# Computed shear modulus, longitudinal speed of sound and mean nearest-neighbour distance of selected crystals of space group C2/c

Using SevenNet-l3i5 as implemented in SevenNet, the shear modulus, longitudinal speed of sound and mean nearest-neighbour distance of 7 crystals of space group C2/c were calculated. The results are shown below.

| crystal | shear modulus (GPa) | longitudinal speed of sound (km/s) | mean nearest-neighbour distance (Å) |
|---|---|---|---|
| LuScTi2O7 | 44.13 | 6.41 | 1.898 |
| Mn5B2 | 74.79 | 6.94 | 2.076 |
| CdSi2SnO6 | 36.80 | 5.35 | 1.769 |
| CsGaS2 | 5.37 | 2.42 | 2.662 |
| MgTeH2O5 | 21.76 | 4.41 | 1.572 |
| Zr2HfN3 | 122.35 | 6.69 | 2.266 |
| Co5B2 | 80.60 | 6.56 | 2.016 |

Among these crystals, CsGaS2 has the largest mean nearest-neighbour distance, at 2.662 Å, and MgTeH2O5 the smallest, at 1.572 Å. The mean nearest-neighbour distance does not follow the longitudinal speed of sound in any clear way here.